Crystals of space group F-43m and their lattice parameter a and minimum direct gap

Below you'll find the lattice parameter a and minimum direct gap of 17 crystals of space group F-43m. Everything was calculated in VASP 6.6.1 at the LAK level.

```
crystal,a (Å),minimum direct gap (eV)
Cd4SiSnO8,9.057,1.22
BaSrZrHfO6,8.373,4.11
ZrSiO4,8.255,4.93
NaSrHfNbO6,8.144,3.02
SrLiZrNbO6,8.144,2.98
BaBIF4,8.139,5.50
SnSiO4,8.129,3.70
KLaZrTiO6,8.096,2.90
KLaHfTiO6,8.053,2.99
KLaTiSnO6,8.015,3.53
NaLaHfTiO6,8.004,3.05
BaTaSbO6,7.989,3.38
TiSiO4,7.917,4.81
PbBIF4,7.870,3.24
GeCO4,7.148,4.02
SiCO4,6.823,5.64
Li2ZnGe,6.141,1.13
```

There's no obvious trend connecting minimum direct gap with lattice parameter a in these data. Of all the crystals listed, SiCO4 comes out with the largest minimum direct gap, 5.64 eV, while Li2ZnGe has the smallest, 1.13 eV.